This table covers 15 crystals that contain strontium. Its columns give the density of states near the Fermi level, band gap and mean nearest-neighbour distance. The numbers come from r2SCAN calculations run in the unnamed code.

```
crystal              DOS within 0.2 eV of the Fermi level (states/eV per atom)  band gap (eV)  mean nearest-neighbour distance (Å)
Sr4Al2PN (Amm2)                                                            0.4           0.00                                 2.76
SrGeCO (P3m1)                                                              0.9           0.00                                 2.10
SrAuSi3 (I4mm)                                                             0.2           0.00                                 2.67
SrGe2 (P6/mmm)                                                             0.4           0.00                                 2.85
NaSrIn2 (Heusler)                                                          0.4           0.00                                 3.38
SrPt6B2 (P6/mmm)                                                           0.3           0.00                                 2.25
KSrZr2O6 (P4/mmm)                                                          0.6           0.00                                 2.25
SrCu2Ge2 (I4/mmm)                                                          0.3           0.00                                 2.63
SrPt2 (cubic Laves)                                                        0.6           0.00                                 2.92
SrSi2Sn2 (P-3m1)                                                           0.2           0.00                                 2.80
SrNb2PbO6 (I-42m)                                                          0.3           0.00                                 2.16
BaSrZrNbO6 (Pmmm)                                                          0.3           0.00                                 2.21
SrLaZr2O6 (I-42m)                                                          0.4           0.00                                 2.20
Sr2NiCuSb2 (P-6m2)                                                         0.5           0.00                                 2.83
SrZn5 (P6/mmm)                                                             0.4           0.00                                 2.72
```

Sorting the crystals by density of states near the Fermi level does not sort them by mean nearest-neighbour distance. No clear link between the two appears here. The mean nearest-neighbour distance is largest for NaSrIn2. Its value is 3.38 Å. The mean nearest-neighbour distance is smallest for SrGeCO. Its value is 2.10 Å.